# Crystals of space group Cmcm: mean nearest-neighbour distance and maximum atomic spin moment

What follows is a table of 12 crystals of space group Cmcm. The mean nearest-neighbour distance and maximum atomic spin moment in it were calculated at the PBEsol level with VASP.

```
crystal   mean nearest-neighbour distance (Å)  max. spin moment of an atom (μB)
ZrCoH3                                   1.73                               0.3
FeHS2                                    1.92                               0.5
FeHSe2                                   2.05                               0.5
MgCdNiO3                                 2.03                               1.2
NiO                                      2.06                               1.2
Co6Rh                                    2.31                               1.8
VPO4                                     1.61                               1.9
VTe                                      2.76                               1.9
BaCoSeO                                  2.27                               2.2
FeHO2                                    1.56                               3.3
Fe4O5                                    1.95                               3.7
VFeO4                                    1.75                               3.8
```

There is no clear trend linking mean nearest-neighbour distance and maximum atomic spin moment among the entries here. The maximum atomic spin moment ranges from 0.3 μB for ZrCoH3 up to 3.8 μB for VFeO4. Splitting the table helps here: 7 crystals contain oxygen, with a mean maximum atomic spin moment of 2.5 μB, while the others average 1.0 μB.